**Results for crystals that contain ruthenium: mean nearest-neighbour distance and Debye temperature**

Listed below are the mean nearest-neighbour distance and Debye temperature of 14 crystals that contain ruthenium, as calculated with PET-OMat-S in UPET.

```
crystal              mean nearest-neighbour distance (Å)  elastic Debye temperature (K)
NbRuB (P-62m)                                       2.37                          509.7
Co3Ru (Cu3Au type)                                  2.54                          472.2
Ti2Al3PtRu4 (R3m)                                   2.59                          470.9
Ti3Al3Ru2 (Pmm2)                                    2.62                          405.6
HfNbRu4Si4 (P4/mmm)                                 2.48                          359.1
RhRu3W2Mo2 (Pm)                                     2.72                          334.9
NiIr2RuSi8 (Cm)                                     2.41                          318.9
Ta2Al3Ru3 (Pmmm)                                    2.67                          316.5
Pd2Pt3RuSi3 (Amm2)                                  2.44                          313.1
Ir3Ru2Si10 (I4/mmm)                                 2.46                          312.9
FeRuBi2O6 (R3)                                      2.10                          281.1
NiPd2RuGe2 (P-4m2)                                  2.45                          268.5
Nb8Ru (I4/mmm)                                      2.82                          267.6
CeCoRu (Imma)                                       2.67                          144.7
```

Of all crystals here, FeRuBi2O6 comes out with the smallest mean nearest-neighbour distance, 2.10 Å. At the other end is Nb8Ru, with 2.82 Å. There is no clear connection between the mean nearest-neighbour distance and the Debye temperature of these crystals.